Summary of band gap, density and volume per atom for crystals that contain aluminium

The following table gives band gap, density and volume per atom for 9 crystals that contain aluminium. These are calculated values, obtained with GPAW at the rSCAN level.

```
crystal      structure  band gap (eV)  density (g/cm³)  volume per atom (Å³)
Al4Sb2AsP         P3m1           0.76             3.74                25.358
Al4As3P           Amm2           1.64             3.39                22.258
AlGa2InP4           Pm           1.59             3.87                21.714
Al2AsP           P-4m2           1.57             3.07                21.639
AlP        zinc blende           1.92             2.35                20.480
MgAl             Fd-3m           0.00             2.24                18.969
ZrAl3           I4/mmm           0.00             4.15                17.224
Nb6AlGa           Pm-3           0.00             7.90                17.195
ScAlCu2O4        P-3m1           2.18             4.83                11.308
```

The 5 crystals that contain phosphorus have a mean band gap of 1.50 eV, against 0.55 eV for the remainder. For this set of crystals, knowing the band gap gives little guide to the volume per atom. It should be borne in mind that some of these crystals exist only on paper, and the calculations do not establish whether all of them can be made.